For 7 zinc-doped crystals, the density of states near the Fermi level and substitution energy were calculated with PBEsol, using VASP 6.6.1, and the results are collected in the following table.

```
crystal  crystal structure                                                               defect  DOS within 0.4 eV of the Fermi level (states/eV per atom)  substitution energy (eV)
TiSiGe                Fdd2                                           Zn-doped, cell of 36 atoms                                                      0.409                     0.899
CuAu3           Cu3Au type                                           Zn-doped, cell of 32 atoms                                                      0.298                    -0.453
Th2Ga               I4/mcm                                           Zn-doped, cell of 24 atoms                                                      1.031                     0.760
Al4CuRu               I422                                           Zn-doped, cell of 24 atoms                                                      0.485                     0.420
Mg5Pb                P-62m                                           Zn-doped, cell of 36 atoms                                                      0.418                     0.158
TiNiSi2               Pmmm                                           Zn-doped, cell of 32 atoms                                                      0.468                     0.818
ScAl                  R-3m  Zn-doped, +4.5% biaxial strain in the (111) plane, cell of 32 atoms                                                      0.593                     0.102
```

No clear connection between the substitution energy and the density of states near the Fermi level can be seen among these crystals.